**Summary of minimum direct gaps across crystals of four elements**

The table lists minimum direct gaps for 11 crystals of four elements, calculated with PBE+D3 in ABINIT. Before these runs, all structures were relaxed using PBE. Unlike the other columns, the mean atomic mass needs no calculation: the formula fixes it.

```
crystal             minimum direct gap (eV)  mean atomic mass (u)
Ag2SnPbSe4 (I-4)                       1.06                107.19
CaCdHg6S8 (P-42m)                      0.22                100.78
MgCd3Te2Se2 (P3m1)                     0.46                 96.83
BeCd3Te2Se2 (P3m1)                     0.41                 94.92
Zn3Cd3Se2S4 (P3m1)                     0.67                 68.30
Mg3Cd3Se2S4 (P3m1)                     1.23                 58.03
AlGaIn2P4 (Pm)                         1.06                 56.28
Be3Cd3Se2S4 (P3m1)                     0.95                 54.20
CsRbMg2Cl6 (P-6m2)                     4.99                 47.97
AlGaIn2O6 (P-6m2)                      1.94                 42.23
SiGe3N4O2 (P1)                         3.11                 33.40
```

The minimum direct gap is largest for CsRbMg2Cl6 and smallest for CaCdHg6S8, at 4.99 eV and 0.22 eV. Where the minimum direct gap is larger, the mean atomic mass is lower in most cases. Not every pair follows this. For Ag2SnPbSe4 the minimum direct gap is 1.06 eV, for BeCd3Te2Se2 it is 0.41 eV, yet the mean atomic mass of Ag2SnPbSe4, at 107.19 u, is higher than the 94.92 u of BeCd3Te2Se2. Averaged over the 6 crystals that contain cadmium, the minimum direct gap is 0.66 eV, against 2.43 eV for the remaining ones.